Calculated density and formation energy across crystals of space group P-3m1 that contain carbon

We compute the density and formation energy of 18 crystals of space group P-3m1 that contain carbon with PBE, using VASP, and collect the results in the table. We derive the mean atomic mass from the formula, not from the calculations.

```
crystal      mean atomic mass (u)  density (g/cm³)  formation energy (eV/atom)
Zr6CN5                       52.4              7.1                      -1.638
Hf3CN2                       95.9             13.3                      -1.552
Zr3CN2                       52.3              7.0                      -1.513
Nb8CN7                       53.3              8.2                      -1.088
HfTi2C3                      51.7              7.8                      -0.891
Nb2VCN2                      46.1              7.4                      -0.853
V3CN2                        32.1              6.0                      -0.834
HfTaNbC3                     81.4             11.6                      -0.782
Ti3Nb3Al2C4                  43.7              5.5                      -0.723
Y3C2I                        69.6              5.5                      -0.717
HfTaVC3                      74.4             11.3                      -0.690
Nb8C7N                       52.6              7.8                      -0.606
Ta5VC6                       85.6             13.1                      -0.603
Zr2Nb4C3                     65.6              7.2                      -0.565
Ta5MoC6                      89.4             13.4                      -0.518
HfAl4C4                      37.2              5.2                      -0.343
Ta3Mo3Si2C4                  77.9             10.3                      -0.308
VMoC2                        42.7              7.1                      -0.115
```

The density reaches its maximum for Ta5MoC6 (13.4 g/cm³) and its minimum for HfAl4C4 (5.2 g/cm³). Where the density is higher, the mean atomic mass is usually higher too. Nb2VCN2 and Y3C2I run against this tendency: Nb2VCN2 has the higher density of the two (7.4 g/cm³ against 5.5 g/cm³), yet its mean atomic mass, 46.1 u, is lower than that of Y3C2I, 69.6 u. Density divides mean atomic mass by volume per atom. For Y3C2I the volume per atom is 21.02 Å³, for Nb2VCN2 it is 10.32 Å³, and this extra room makes Y3C2I the less dense of the two even though its atoms are heavier.